In this section we turn to 11 crystals of space group Cmcm, whose minimum direct gaps were calculated with HSE06 using the unnamed plane-wave code and are set out in the table below. All structures had first been relaxed with PBE, and the present calculations were carried out on these relaxed structures. Of the quantities in the table, only the mean atomic mass is not a calculated result, being given by the formula of each crystal.

| crystal | minimum direct gap (eV) | mean atomic mass (u) |
|---|---|---|
| Zn3Se2S | 1.536 | 64 |
| YSc2N3 | 1.548 | 37 |
| YGa2N3 | 1.734 | 45 |
| PbSbClO2 | 2.864 | 79 |
| TaCuO3 | 3.053 | 58 |
| YAl2N3 | 3.199 | 31 |
| TaAgO3 | 3.454 | 67 |
| CdSeO4 | 3.893 | 43 |
| MgSeO4 | 5.058 | 28 |
| LiTaO3 | 5.378 | 47 |
| KTaO3 | 5.665 | 54 |

In this table the mean atomic mass does not follow the minimum direct gap in any evident manner. Averaged over the 7 crystals that contain oxygen, the minimum direct gap comes to 4.195 eV, compared with 2.004 eV for the remainder.